Crystals of space group Cm: calculated minimum optical phonon frequency, transverse speed of sound and formation energy

We compute the minimum optical phonon frequency, transverse speed of sound and formation energy of 8 crystals of space group Cm with PET-OMAD-S, using UPET, and collect the results in the table below. We obtain the mean atomic mass from the chemical formula, not from the calculations.

| crystal | min. optical phonon at Γ (cm⁻¹) | mean atomic mass (u) | transverse speed of sound (km/s) | formation energy (eV/atom) |
|---|---|---|---|---|
| YSc3AlN5 | 137.8 | 32.08 | 5.2 | -1.793 |
| Ti3Mo3C5 | 166.5 | 44.68 | 4.4 | -0.610 |
| Al7InAs3P5 | 52.4 | 42.71 | 3.4 | -0.468 |
| YGa4InN6 | 83.2 | 47.22 | 3.2 | -0.597 |
| Al3CuAg | 85.5 | 50.47 | 2.5 | -0.067 |
| CdPb4Te2Se3 | 34.4 | 143.33 | 1.7 | -0.441 |
| Na2ZnSnSe3S | 65.9 | 62.38 | 1.6 | -0.721 |
| Cd2Hg6SeS7 | 15.1 | 108.23 | 1.4 | -0.298 |

The transverse speed of sound ranges from 1.4 km/s for Cd2Hg6SeS7 to 5.2 km/s for YSc3AlN5. The transverse speed of sound and the mean atomic mass run in opposite directions: where the transverse speed of sound is higher, the mean atomic mass is usually lower. One exception is Ti3Mo3C5: its transverse speed of sound is higher than that of Al7InAs3P5 (4.4 km/s against 3.4 km/s), yet its mean atomic mass is higher (44.68 u against 42.71 u). The 3 crystals that contain selenium have a mean transverse speed of sound of 1.6 km/s, and the remaining ones a mean transverse speed of sound of 3.7 km/s.